## Tabulated maximum zone-centre phonon frequency without LO shift, mean nearest-neighbour distance and minimum direct gap of crystals that contain zirconium

Calculations with PBEsol in VASP 6.6.1 provided the maximum zone-centre phonon frequency without LO shift, mean nearest-neighbour distance and minimum direct gap of 9 crystals that contain zirconium, which are listed in the table below.

```
crystal             max. phonon at Γ, no LO shift (cm⁻¹)  mean nearest-neighbour distance (Å)  minimum direct gap (eV)
ZrO2 (P3_121)                                      921.6                               1.9564                    4.747
SrZrAl2O6 (I-42m)                                  753.2                               1.9781                    2.818
Zr3TiO8 (P-43m)                                    724.6                               1.9968                    3.414
Zr2HfTiO8 (C2/m)                                   786.0                               2.0127                    2.479
ZrSnO4 (I-4m2)                                     694.2                               2.0584                    3.474
Zr4HfO10 (I4/mmm)                                  683.5                               2.1881                    3.422
Zr2ZnPbO6 (P4/mmm)                                 841.1                               2.2227                    0.238
Zr3TiS8 (P-43m)                                    374.5                               2.4575                    0.584
ZrHf3Se8 (P-42m)                                   234.6                               2.6400                    0.336
```

The highest maximum zone-centre phonon frequency without LO shift in the table belongs to ZrO2 (921.6 cm⁻¹), the lowest to ZrHf3Se8 (234.6 cm⁻¹). For most pairs of crystals, the one with the larger mean nearest-neighbour distance has the lower maximum zone-centre phonon frequency without LO shift. The trend does not hold for Zr2ZnPbO6 and Zr3TiO8. Although the mean nearest-neighbour distance of Zr2ZnPbO6 is larger, at 2.2227 Å compared with 1.9968 Å, its maximum zone-centre phonon frequency without LO shift is higher: 841.1 cm⁻¹ against 724.6 cm⁻¹.